### Crystals that contain selenium: effective electron mass, minimum direct gap and formation energy

For each of 9 crystals that contain selenium, the table gives effective electron mass, minimum direct gap and formation energy. Values are results of PBE calculations carried out with CP2K.

```
crystal      structure  electron mass (mₑ)  minimum direct gap (eV)  formation energy (eV/atom)
Zn3Cd4Se7         Imm2                0.06                     0.57                     −0.6414
MgCd7Se8          P3m1                0.07                     0.63                     −0.7278
Zn6Se5S             Cm                0.10                     1.21                     −0.7437
AlCuSeS             Cc                0.15                     1.10                     −0.7272
Mg4Te2SeS       P4/mmm                0.25                     1.02                     −0.9714
Li2Al2TeSe3         C2                0.27                     2.60                     −0.9953
K5LiSe3          P-62m                0.29                     1.37                     −0.9990
Na3SrYSe4        P-43m                0.35                     2.52                     −1.2478
Na3PSe4        P-42_1c                0.55                     1.05                     −0.7703
```

The largest minimum direct gap in the table belongs to Li2Al2TeSe3 (2.60 eV), the smallest to Zn3Cd4Se7 (0.57 eV). There is a tendency for the minimum direct gap to be smaller in crystals whose formation energy is higher, with some exceptions. The tendency does not hold for Zn6Se5S compared with Mg4Te2SeS. With a higher formation energy (−0.7437 eV/atom, against −0.9714 eV/atom for Mg4Te2SeS), Zn6Se5S has a larger minimum direct gap, 1.21 eV against 1.02 eV.

Whether each of these crystals can be synthesised is not shown by calculations of this kind, and some are known only on paper.